The table below holds distance to the site's neighbours and change in volume per atom for 19 point defects in crystals that contain zirconium. All values were calculated with PET-OMAD-S using UPET.

| crystal | crystal structure | defect | mean distance to neighbours (Å) | change in volume (%) |
|---|---|---|---|---|
| ZrHf3 | Pmm2 | 12.5% Nb | 3.0952 | -0.692 |
| Ba2SrZr3O9 | P-3m1 | Cs-doped, cell of 30 atoms | 3.0087 | 0.554 |
| Zr5Ge3 | P6_3/mcm | 8.33% Sn | 2.9925 | 1.271 |
| Zr5Sb4 | P6_3/mcm | 5% Hf | 2.9707 | -0.089 |
| ZrGa2 | Cmmm | 25% Hf | 2.9152 | -0.514 |
| ZrCr2 | cubic Laves | Mo-doped, cell of 24 atoms | 2.9035 | -1.690 |
| ZrTi2 | P-6m2 | Ta-doped, cell of 36 atoms | 2.8905 | -0.628 |
| Zr3Hf3Al2N2 | Amm2 | 16.7% Ga | 2.8498 | -0.323 |
| ZrRuP | Pnma | 25% Hf | 2.8330 | -0.468 |
| ZrMo2 | cubic Laves | 6.25% Nb | 2.6901 | 0.594 |
| Zr3N2 | R-3c | 16.7% Sn | 2.5385 | 3.283 |
| ZrCo2 | cubic Laves | 6.25% Mo | 2.4337 | 2.447 |
| ZrCo6Ge6 | P6/mmm | Si-doped, cell of 39 atoms | 2.3551 | -0.470 |
| ZrHfTaN3 | P3m1 | 8.33% O | 2.3201 | 0.136 |
| ZrHfCN | R3m | Sn-doped, cell of 28 atoms | 2.3112 | 0.416 |
| ZrTa4C5 | R-3m | 8.33% W | 2.2186 | -0.433 |
| ZrTa2C3 | P-3m1 | W-doped, cell of 24 atoms | 2.2183 | -0.574 |
| BaZrO3 | cubic perovskite | Ta-doped, cell of 35 atoms | 2.0053 | -1.115 |
| Li2ZrMoO6 | R3 | Ta-doped, cell of 40 atoms | 1.9965 | 0.932 |

Of all entries, Zr3N2 with 16.7% Sn has the largest change in volume per atom and Mo-doped ZrCr2 the smallest (3.283 % and -1.690 %). Distance to the site's neighbours and change in volume per atom show no consistent trend here. Similar distance to the site's neighbours, different change in volume per atom: Ta-doped BaZrO3 (2.0053 Å, -1.115 %) and Ta-doped Li2ZrMoO6 (1.9965 Å, 0.932 %).